**Crystals of space group P2/m that contain ruthenium: lattice parameter a, density and lattice parameter b**

Calculations with PET-MAD-S 1.6 in UPET provided the lattice parameter a, density and lattice parameter b of 9 crystals of space group P2/m that contain ruthenium, which are summarized in the table below.

\begin{tabular}{lrrr}
\hline
crystal & a (Å) & density (g/cm³) & b (Å) \\
\hline
Al2RhRu & 5.164 & 8.08 & 4.22 \\
ZrHfRu2N4 & 4.898 & 10.37 & 3.28 \\
ZrHfTiRuN4 & 5.242 & 9.22 & 3.22 \\
HfTiRu2O8 & 4.636 & 6.97 & 3.09 \\
Ru3WO8 & 4.594 & 7.94 & 3.04 \\
RuOsAs4 & 5.437 & 9.56 & 3.04 \\
TiNbRu2O8 & 4.627 & 6.02 & 3.04 \\
TiRu2WO8 & 4.745 & 7.25 & 2.87 \\
TiCrRu2O8 & 4.639 & 5.89 & 2.81 \\
\hline
\end{tabular}

There is a general tendency for the density to be higher in crystals whose lattice parameter a is larger. Not every pair follows the rule. For TiCrRu2O8 the lattice parameter a is 4.639 Å and for Ru3WO8 it is 4.594 Å, yet the density of TiCrRu2O8 (5.89 g/cm³) is lower than that of Ru3WO8 (7.94 g/cm³). The comparison of ZrHfTiRuN4 with ZrHfRu2N4 also runs against the tendency. Although the lattice parameter a of ZrHfTiRuN4 is larger (5.242 Å against 4.898 Å), its density of 9.22 g/cm³ is lower than the 10.37 g/cm³ found for ZrHfRu2N4. Although Ru3WO8 and TiNbRu2O8 are very close in lattice parameter a, at 4.594 Å and 4.627 Å, their values of the density, 7.94 g/cm³ and 6.02 g/cm³, are clearly apart.